## Calculated minimum direct gap, Young's modulus and bulk modulus of crystals that contain aluminium

For 12 crystals that contain aluminium, the minimum direct gap, Young's modulus and bulk modulus were obtained from LDA calculations carried out with CP2K 2026.2, and the results are collected in the following table.

```
crystal     structure  minimum direct gap (eV)  Young's modulus (GPa)  bulk modulus (GPa)
Cs2AlInCl6      Fm-3m                      2.9                  30.02               29.40
AlGa2SbAs2       Imm2                      0.5                  99.74               66.60
Al3SbAs2         Imm2                      1.1                  97.40               67.34
Al2InAs3        I-4m2                      1.1                  94.11               69.20
AlInAsP          Pmm2                      1.1                  95.56               72.95
AlAs         wurtzite                      1.8                 105.13               74.47
Al2GaAs2P       I-4m2                      1.4                 115.47               78.87
Al3As2P          Imm2                      1.6                 113.34               78.99
Al7AsP6           R3m                      2.2                 122.35               86.54
AlInS3            R32                      1.7                 101.69               95.58
Al3P2N          I-4m2                      0.9                 150.70              110.86
AlGa2N3         I-4m2                      2.6                 289.73              200.18
```

At the upper end of the range of bulk moduli stands AlGa2N3 with 200.18 GPa, and at the lower end Cs2AlInCl6 with 29.40 GPa. A higher Young's modulus is usually accompanied by a higher bulk modulus in this table. Not every pair follows the trend. Al2GaAs2P, whose Young's modulus is higher than that of AlInS3 (115.47 GPa versus 101.69 GPa), has a bulk modulus of 78.87 GPa, which is lower than the 95.58 GPa found for AlInS3. Averaged over the 3 crystals that contain gallium, the bulk modulus is 115.22 GPa. For the remaining crystals the average is 76.15 GPa.